## The band gap, ionisation energy and electron affinity of sheets that contain sulfur

Below you will find 11 sheets that contain sulfur, each with its band gap, ionisation energy and electron affinity. These numbers were calculated, not measured: the method is rSCAN, and the program is VASP. Keep in mind that the structures were first relaxed with PBE+D3(BJ), and only then were the values calculated with another method.

\begin{tabular}{lrrrr}
\hline
crystal & form & band gap (eV) & ionisation energy (eV) & electron affinity (eV) \\
\hline
ZrSnS4 & 2 layers & 0.5 & 6.934 & 6.43 \\
Sn2Se3S & 2 layers & 1.0 & 6.349 & 5.36 \\
WSeS & 2 layers & 1.2 & 4.715 & 3.53 \\
WS2 & 3 layers & 1.3 & 5.378 & 4.13 \\
MoS2 & turned 180°, S over Mo & 1.3 & 5.668 & 4.34 \\
Zr2Hf3S10 & 2 layers & 1.4 & 6.718 & 5.36 \\
ZrS2 & single layer & 1.4 & 6.766 & 5.37 \\
In2SeS & 2 layers & 1.6 & 6.274 & 4.67 \\
SnS2 & 2 layers & 1.7 & 7.095 & 5.35 \\
GaInSeS & single layer & 1.8 & 6.171 & 4.41 \\
GaS & single layer & 2.9 & 6.625 & 3.76 \\
\hline
\end{tabular}

There is a tendency here: a higher ionisation energy usually goes along with a larger electron affinity. Here is one case that does not fit: the ionisation energy is 6.625 eV for GaS and 6.171 eV for GaInSeS, while the electron affinity is 3.76 eV for GaS and 4.41 eV for GaInSeS, so GaS has the smaller electron affinity of the two. The ionisation energy is almost equal for Zr2Hf3S10 (6.718 eV) and GaS (6.625 eV). Their electron affinity, however, differs clearly, with 5.36 eV for Zr2Hf3S10 and 3.76 eV for GaS.